Calculations with PBEsol in the unnamed plane-wave code gave band gap, density and lattice parameter a for 8 crystals of space group P-62m that contain selenium, as tabulated below. Unlike the other columns, mean atomic mass follows from the formula alone.

```
crystal,band gap (eV),density (g/cm³),mean atomic mass (u),a (Å)
CoSb6Se2,0.0,7.4,105,8.028
V3As2Se3,0.0,6.6,67,7.011
Zr6TeSe5,0.0,7.4,89,6.085
Cd6SeS5,0.5,6.2,76,6.650
K5AgSe3,1.0,2.8,60,8.801
Ca6SeS5,2.3,2.9,40,6.829
Mg6Se5S,2.5,4.0,48,6.578
Mg6SeS5,3.1,3.0,32,6.347
```

In most pairs of crystals, the one with the higher mean atomic mass has the smaller band gap. The tendency does not hold for Cd6SeS5 and V3As2Se3. With mean atomic mass values of 76 u and 67 u, the band gap of Cd6SeS5 is larger: 0.5 eV against 0.0 eV.